Calculated maximum atomic spin moment and gap between filled and empty levels of point defects in crystals that contain nitrogen

The maximum atomic spin moment and gap between filled and empty levels of 8 point defects in crystals that contain nitrogen are listed in the table below. All values were calculated at the r2SCAN level with VASP. All calculations were performed on geometries previously relaxed with PBEsol.

| crystal | crystal structure | defect | max. spin moment of an atom (μB) | gap between filled and empty levels (eV) |
|---|---|---|---|---|
| Si3Ge3N8 | P-6 | N vacancy (next to 3 Si), cell of 27 atoms | 0.106 | 0.00 |
| Sc2AlGaN4 | I-4 | Sc vacancy (site 2 of 2), cell of 31 atoms | 0.170 | 0.00 |
| Si3N4 | P31c | close pair of C dopants, cell of 28 atoms | 0.441 | 1.41 |
| Al2Ga3N5 | Cm | Ga vacancy (site 1 of 3), cell of 29 atoms | 0.489 | 0.68 |
| Ga3InN4 | P3m1 | In vacancy, cell of 31 atoms | 0.510 | 0.00 |
| GaIn2N3 | P3m1 | In vacancy (site 1 of 4), cell of 35 atoms | 0.521 | 0.08 |
| Al3InN4 | P3m1 | In vacancy, cell of 31 atoms | 0.563 | 0.00 |
| La3Al3N2O6 | Cm | La vacancy (next to 1 N and 3 O), cell of 27 atoms | 1.056 | 0.56 |

No clear relation between the gap between filled and empty levels and the maximum atomic spin moment is apparent in this table. The maximum atomic spin moment ranges from 0.106 μB for the N vacancy in Si3Ge3N8 to 1.056 μB for the La vacancy in La3Al3N2O6.